Crystals of space group P2 and their volume per atom, density and formation energy

This table covers 16 crystals of space group P2. It gives their volume per atom, density and formation energy, calculated with MACE-MPA-0. The program was MACE. Unlike the other columns, the mean atomic mass follows from the formula.

```
crystal,volume per atom (Å³),density (g/cm³),formation energy (eV/atom),mean atomic mass (u)
ZrMoSi4,14.978,5.5,-0.443,49.92
HfGe3O8,10.187,7.1,-2.207,43.70
HfSiGeSe6,38.822,3.6,-0.361,83.67
HfSiSnO6,20.223,3.8,-2.599,46.81
SiGeSnPbO8,10.894,7.0,-1.706,46.22
HfSiGeO6,18.254,3.8,-2.721,41.69
SiGePbO6,17.775,4.2,-1.724,44.88
HfSiGeS6,32.339,2.7,-0.517,52.40
SiGeSnO6,17.605,3.3,-2.042,35.05
Hf2TiGeO8,12.717,6.6,-3.072,50.46
TiNbMoSi6,14.081,5.3,-0.543,45.03
TiSiGeO6,16.966,2.7,-2.626,27.18
Si2GeSnO8,9.357,5.6,-2.176,31.29
Ti2Al5Ni,15.366,3.9,-0.247,36.17
Co4NiCu3,11.311,8.9,0.107,60.63
LuScTaNbO8,12.377,7.0,-3.328,51.81
```

The volume per atom is largest for HfSiGeSe6, 38.822 Å³, and smallest for Si2GeSnO8, 9.357 Å³. The density and the volume per atom tend to move in opposite directions. A higher density usually comes with a smaller volume per atom. Compare HfSiSnO6 and TiSiGeO6. The density of HfSiSnO6 is higher: 3.8 g/cm³ against 2.7 g/cm³. But its volume per atom is larger: 20.223 Å³ against 16.966 Å³. HfSiSnO6 has the larger volume per atom, yet it is denser than TiSiGeO6. The reason is atomic mass. The mean atomic mass is 46.81 u for HfSiSnO6 and 27.18 u for TiSiGeO6. Density is mean atomic mass over volume per atom, so the heavier atoms decide it. For the 6 crystals that contain hafnium, the volume per atom averages 22.090 Å³. The remaining crystals average 14.071 Å³.

Not every crystal here has been made. Calculations of this kind cannot tell which ones can be.